**Comparison of effective hole mass and minimum direct gap across crystals of space group I-4m2**

The table below lists the effective hole mass and minimum direct gap of 6 crystals of space group I-4m2, as calculated with mTASK in VASP 6.6.1. Before the values were computed, the structures were relaxed with r2SCAN. It should be kept in mind that the mean atomic mass depends only on the formula and is not a computed result.

```
crystal    hole mass (mₑ)  minimum direct gap (eV)  mean atomic mass (u)
Mg3Hg2Te5             0.4                     1.53                111.21
Mg3Hg2Se5             0.6                     1.65                 86.90
Al2BAsP2              0.3                     1.67                 33.61
Mg3Hg2S5              0.8                     2.16                 63.44
Al2GaAsP2             0.3                     2.78                 43.43
Al2InAsP2             0.3                     2.91                 50.94
```

The effective hole mass and the mean atomic mass are seen to rise together in most cases, so that crystals with a larger effective hole mass tend to show a higher mean atomic mass. Exceptions do occur. For Mg3Hg2S5, an effective hole mass of 0.8 mₑ is found together with a mean atomic mass of 63.44 u, and for Mg3Hg2Te5, an effective hole mass of 0.4 mₑ together with a mean atomic mass of 111.21 u. Thus Mg3Hg2S5 has the larger effective hole mass, but its mean atomic mass is lower. Along Mg3Hg2S5 0.8 mₑ, Mg3Hg2Se5 0.6 mₑ, Mg3Hg2Te5 0.4 mₑ, where one element moves down its group while the rest is kept fixed, the effective hole mass decreases steadily. For the 3 crystals that contain phosphorus, the effective hole mass averages 0.3 mₑ. The remaining crystals average 0.6 mₑ. Whether all of these crystals can actually be made is not shown by calculations of this kind, and some exist only on paper.